### Table of calculated maximum gap near the Fermi level, substitution energy and change in volume per atom for point defects in crystals that contain gallium

Calculations with PBE, carried out in VASP, provided the maximum gap near the Fermi level, substitution energy and change in volume per atom of the 12 point defects in crystals that contain gallium given in the table.

| crystal | crystal structure | defect | max. gap near the Fermi level (eV) | substitution energy (eV) | change in volume (%) |
|---|---|---|---|---|---|
| AlGaO3 | R3c | Hg-doped, cell of 40 atoms | 2.6 | 6.3 | 2.6 |
| ScGa2InO6 | R3 | Cd-doped, cell of 40 atoms | 2.4 | 2.9 | 0.4 |
| Ga3AlN4 | P3m1 | O-doped, cell of 32 atoms | 1.8 | -0.8 | 1.3 |
| Al2GaInN4 | P3m1 | Mg-doped, cell of 32 atoms | 1.5 | -0.9 | -1.7 |
| Al5GaAs6 | Pmm2 | P-doped, cell of 24 atoms | 1.5 | -0.2 | -1.0 |
| Sc3GaN4 | Pm | O-doped, cell of 32 atoms | 1.2 | -2.3 | -0.2 |
| GaN | zinc blende | Hg-doped, cell of 32 atoms | 1.1 | 4.9 | 2.6 |
| AlGaIn2N4 | I-4 | Cd-doped, cell of 32 atoms | 0.7 | 3.5 | 2.4 |
| Sc2GaN3 | P-3m1 | Zr-doped, cell of 24 atoms | 0.7 | 0.4 | 0.5 |
| ScGaCu2O4 | P-3m1 | Hg-doped, cell of 32 atoms | 0.6 | 9.4 | 2.4 |
| AlGa2In3N6 | Cm | S-doped, cell of 36 atoms | 0.5 | 0.6 | 3.7 |
| Ga2InAsP2 | I-4m2 | Ge-doped, cell of 30 atoms | 0.5 | 1.4 | 0.2 |

Where the change in volume per atom is larger, the substitution energy is mostly higher too. Counter to this tendency, the substitution energy of S-doped AlGa2In3N6 (0.6 eV) is lower than that of Hg-doped ScGaCu2O4 (9.4 eV), even though the change in volume per atom of S-doped AlGa2In3N6 is larger (3.7 % vs 2.4 %). Only neutral defects were considered, with energies referenced to the pure elements as the source and sink of atoms.